Lead-doped crystals: calculated change in volume per atom and distance to the site's neighbours

Using r2SCAN as implemented in the unnamed plane-wave code, we computed the change in volume per atom and distance to the site's neighbours of 9 lead-doped crystals. The table below summarizes these values.

\begin{tabular}{lrrrr}
\hline
crystal & crystal structure & defect & change in volume (\%) & mean distance to neighbours (Å) \\
\hline
Ti & P6/mmm & Pb-doped, cell of 36 atoms & 0.753 & 3.0187 \\
In2Si2O7 & Fd-3m & Pb-doped, cell of 44 atoms & 1.438 & 2.2003 \\
V & bcc & Pb-doped, cell of 54 atoms & 1.591 & 2.7867 \\
MnPt3 & Cu3Au type & Pb-doped, cell of 32 atoms & 2.050 & 2.8499 \\
BaCuSi2P3 & P2\_1/m & Pb-doped, cell of 28 atoms & 3.792 & 2.6336 \\
Al2O3 & C2/m & Pb-doped, cell of 40 atoms & 4.278 & 2.1194 \\
AlCu & WC type & Pb-doped, cell of 36 atoms & 4.927 & 2.8626 \\
Au5Sn & R32 & Pb-doped, cell of 24 atoms & 6.279 & 3.2665 \\
AlAgO2 & R-3m & Pb-doped, cell of 28 atoms & 7.167 & 2.2053 \\
\hline
\end{tabular}

No clear connection between the distance to the site's neighbours and the change in volume per atom emerges from these values. The largest distance to the site's neighbours in the table belongs to Pb-doped Au5Sn (3.2665 Å), and the smallest belongs to Pb-doped Al2O3 (2.1194 Å).